Crystals that contain oxygen: calculated volume per atom and band gap

Calculated with PBE in VASP 6.6.1, the volume per atom and band gap of 12 crystals that contain oxygen are collected in the table below.

```json
[
  {"crystal": "K2TiPbO4", "structure": "I-4m2", "volume per atom (Å³)": 16.0, "band gap (eV)": 0.91},
  {"crystal": "In2CdGeO6", "structure": "P-6m2", "volume per atom (Å³)": 13.7, "band gap (eV)": 0.00},
  {"crystal": "BaSrCaMgSi2O8", "structure": "P3m1", "volume per atom (Å³)": 13.2, "band gap (eV)": 4.74},
  {"crystal": "CaLaBi2O6", "structure": "Fm-3m", "volume per atom (Å³)": 17.1, "band gap (eV)": 0.00},
  {"crystal": "HfTi2GeO8", "structure": "Cm", "volume per atom (Å³)": 12.2, "band gap (eV)": 2.41},
  {"crystal": "Li2TiTeO6", "structure": "Pmm2", "volume per atom (Å³)": 11.8, "band gap (eV)": 0.00},
  {"crystal": "TiSiO4", "structure": "P-42_1m", "volume per atom (Å³)": 9.3, "band gap (eV)": 1.58},
  {"crystal": "Ca2SeSO6", "structure": "Pmn2_1", "volume per atom (Å³)": 14.7, "band gap (eV)": 4.21},
  {"crystal": "Li2MnCo3O8", "structure": "R3m", "volume per atom (Å³)": 9.4, "band gap (eV)": 0.00},
  {"crystal": "Na2CuSbO4", "structure": "P-6m2", "volume per atom (Å³)": 14.3, "band gap (eV)": 0.00},
  {"crystal": "Zr2HfGe3O9", "structure": "P-3m1", "volume per atom (Å³)": 14.6, "band gap (eV)": 1.93},
  {"crystal": "Sr3HfRuO7", "structure": "I4mm", "volume per atom (Å³)": 14.2, "band gap (eV)": 0.00}
]
```

In this set, knowing the band gap of a crystal says little about its volume per atom. Splitting the table, the 3 crystals that contain calcium average 15.0 Å³ in volume per atom, while the remaining ones average 12.8 Å³. Of all entries, CaLaBi2O6 has the largest volume per atom at 17.1 Å³, while TiSiO4 has the smallest at 9.3 Å³.